# Surface energy and mean nearest-neighbour distance of films that contain molybdenum

The table contains 14 films that contain molybdenum. For each crystal it shows the surface energy and mean nearest-neighbour distance, calculated with PBEsol in VASP 6.6.1.

```
crystal          crystal structure    film  surface energy (J/m²)  mean nearest-neighbour distance (Å)
TaMoN2(10-10)                P-3m1   5.0 Å                  2.181                               2.1082
HfMoN2(11-20)                P-6m2   4.4 Å                  2.585                               2.0830
Mo2N(10-11)                   R-3m   9.8 Å                  2.597                               2.0872
Pt2Mo(001)                    Immm  16.5 Å                  2.679                               2.6962
WMoC(11-20)                   P3m1   4.6 Å                  3.490                               2.0510
MoB(110)                  I4_1/amd   5.5 Å                  3.143                               2.0391
W2Mo(001)                   I4/mmm   9.5 Å                  4.326                               2.6457
Ti2TaMo3(010)                 Cmmm   6.9 Å                  2.560                               2.6736
TlMo3Se3(0001)              P6_3/m   8.9 Å                  1.061                               2.6551
TiCo2MoSi2(010)             Pmc2_1   6.9 Å                  3.086                               2.3440
CoMoSi(110)           half-Heusler   3.9 Å                  2.371                               2.2480
WMo(010)                      Cmmm   4.4 Å                  3.197                               2.5703
TiMoSi2(100)                Pmn2_1   7.9 Å                  2.198                               2.4309
WMoN2(11-20)                  P3m1   5.8 Å                  1.575                               1.9548
```

The mean nearest-neighbour distance is largest for Pt2Mo(001), at 2.6962 Å, and smallest for WMoN2(11-20), at 1.9548 Å. There is no clear trend linking the mean nearest-neighbour distance to the surface energy in this set of crystals. For W2Mo(001) and Ti2TaMo3(010), the mean nearest-neighbour distance is 2.6457 Å and 2.6736 Å, respectively, which is nearly the same. The surface energy is 4.326 J/m² and 2.560 J/m², which is clearly different.